For 8 crystals of space group P4/mmm, the table gives the minimum direct gaps as calculated with HSEsol in the unnamed code. Before these calculations, the structures had been relaxed with another method, PBE. The mean atomic mass follows from the chemical formula alone and did not need any calculation.

```
crystal	minimum direct gap (eV)	mean atomic mass (u)
ZrHfPb2O6	3.39	78.01
Ba2ZrPbO6	1.78	66.91
ZrHfSn2O6	2.62	60.31
Sr2TiPbO6	1.96	52.63
ZrHfGe2O6	2.46	51.10
La2ScAlO6	4.26	44.58
CsLiZnF4	7.00	40.17
Na2Si2O5	4.28	20.24
```

Looking at the minimum direct gap column, the largest value belongs to CsLiZnF4 (7.00 eV) and the smallest to Ba2ZrPbO6 (1.78 eV). In most cases, a crystal with a higher mean atomic mass has a smaller minimum direct gap. Against this tendency, ZrHfPb2O6 has a higher mean atomic mass than Sr2TiPbO6 (78.01 u against 52.63 u) and still a larger minimum direct gap (3.39 eV against 1.96 eV). A mean minimum direct gap of 2.56 eV is found for the 4 crystals that contain zirconium, and one of 4.38 eV for the others. The series ZrHfGe2O6 2.46 eV, ZrHfSn2O6 2.62 eV, ZrHfPb2O6 3.39 eV replaces one element by the next in its group, and each step raises the minimum direct gap.